Calculated distance to the site's neighbours and change in volume per atom of boron-doped crystals that contain carbon

Below are the distance to the site's neighbours and change in volume per atom of 10 boron-doped crystals that contain carbon. All values were calculated with PET-OMAD-S in UPET.

| crystal | crystal structure | defect | mean distance to neighbours (Å) | change in volume (%) |
|---|---|---|---|---|
| Si6GeC5 | Cm | B-doped, cell of 24 atoms | 1.9729 | 1.30 |
| Zr4Al2CS | P-3m1 | B-doped, cell of 32 atoms | 2.3498 | 0.84 |
| Si5Ge3C2 | R3m | B-doped, cell of 30 atoms | 2.1072 | 0.51 |
| Si2GeC | R3m | B-doped, cell of 28 atoms | 2.0552 | 0.68 |
| Ge3C5 | P-43m | B-doped, cell of 64 atoms | 1.7349 | −1.55 |
| TaW3C4 | Pmm2 | B-doped, cell of 32 atoms | 2.2303 | 0.56 |
| Si8GeC7 | Pm | B-doped, cell of 32 atoms | 1.7991 | −2.10 |
| Si3GeC2 | Pmm2 | B-doped, cell of 24 atoms | 1.7181 | −3.32 |
| Mo3PC2 | R32 | B-doped, cell of 24 atoms | 2.3039 | 0.52 |
| LaC2 | I4/mmm | B-doped, cell of 24 atoms | 1.4194 | 0.86 |

The values showed no evident connection between distance to the site's neighbours and change in volume per atom. The change in volume per atom ranged from −3.32 % for B-doped Si3GeC2 to 1.30 % for B-doped Si6GeC5.